**Crystals that contain selenium, effective hole mass and minimum direct gap**

For 16 crystals that contain selenium I computed the effective hole mass and minimum direct gap using rev-vdW-DF2 as implemented in CP2K. The values are collected below. The geometries come from an earlier relaxation with r2SCAN+D3(BJ). Mean atomic masses follow from the formulas and are given here only for comparison. I cannot tell from these calculations whether every one of these crystals can be made. Some are known only on paper.

```
crystal,structure,hole mass (mₑ),mean atomic mass (u),minimum direct gap (eV)
Ga3In3Se4S2,Cm,0.240,77.80,0.624
HfSeS,C2/m,0.263,96.51,0.647
ZrHf3Se3S5,Cm,0.283,85.33,0.653
ZrHf3Se3S5,Pm,0.289,85.33,0.859
GaInSeS,Cm,0.295,73.89,1.450
HfSeS,P2_1/m,0.297,96.51,0.935
Sn2SeS3,P3m1,0.466,68.76,1.143
H3Se2C4NO,P-1,0.475,21.73,0.707
Hf2Sn2Se5S3,Cm,0.517,90.45,1.081
W2SeS3,Cm,0.713,90.47,1.590
WMo3Se2S6,Imm2,0.782,68.50,1.067
W2Se3S,C2/m,0.819,106.11,1.381
WMoSe3S,Pm,0.861,91.46,1.263
WMo2Se6,Cm,0.885,94.40,1.466
Mo3TeSe5,Cm,0.981,90.03,1.303
MoTeSe,P6_3mc,1.121,100.84,1.233
```

The largest minimum direct gap here belongs to W2SeS3, at 1.590 eV. At the other end is Ga3In3Se4S2, with 0.624 eV. There is a tendency for the minimum direct gap to be larger in crystals whose effective hole mass is larger, but it does not hold for every pair.

An exception I find is WMo3Se2S6, whose effective hole mass (0.782 mₑ) is larger than that of GaInSeS (0.295 mₑ) while its minimum direct gap (1.067 eV) is smaller than that of GaInSeS (1.450 eV). A further exception appears when I compare MoTeSe with W2SeS3. MoTeSe has the larger effective hole mass of the two, 1.121 mₑ against 0.713 mₑ, yet the minimum direct gap of MoTeSe is smaller, with 1.233 eV against 1.590 eV for W2SeS3. A similar effective hole mass does not mean a similar minimum direct gap here: Sn2SeS3 has 0.466 mₑ and 1.143 eV, H3Se2C4NO has 0.475 mₑ and 0.707 eV. The 5 crystals that contain tungsten have a mean minimum direct gap of 1.353 eV, the others one of 0.967 eV.